## Survey of effective electron mass and energy above the bulk in sheets that contain lead

Each row gives the calculated effective electron mass and energy above the bulk for one of 10 sheets that contain lead. The calculations used rev-vdW-DF2, run in VASP.

<table>
<tr><th>crystal</th><th>form</th><th>electron mass (mₑ)</th><th>energy above the bulk (J/m²)</th></tr>
<tr><td>PbC2O4</td><td>single layer</td><td>2.188</td><td>0.495</td></tr>
<tr><td>SnPbTe2</td><td>2 layers</td><td>0.104</td><td>0.461</td></tr>
<tr><td>PbSe</td><td>single layer</td><td>0.122</td><td>0.432</td></tr>
<tr><td>SnPb3O4</td><td>2 layers</td><td>0.514</td><td>0.370</td></tr>
<tr><td>PbBi2Se4</td><td>2 layers</td><td>0.109</td><td>0.325</td></tr>
<tr><td>CdPb3O4</td><td>single layer</td><td>0.537</td><td>0.307</td></tr>
<tr><td>PbO</td><td>2 layers</td><td>0.483</td><td>0.287</td></tr>
<tr><td>MgPbO2</td><td>2 layers</td><td>0.398</td><td>0.200</td></tr>
<tr><td>PbI2</td><td>3 layers</td><td>0.249</td><td>0.172</td></tr>
<tr><td>PbBr2</td><td>single layer</td><td>0.331</td><td>0.157</td></tr>
</table>

PbC2O4 shows the highest energy above the bulk of the set, 0.495 J/m², and PbBr2 the lowest, 0.157 J/m². The data give no clear trend of effective electron mass with energy above the bulk.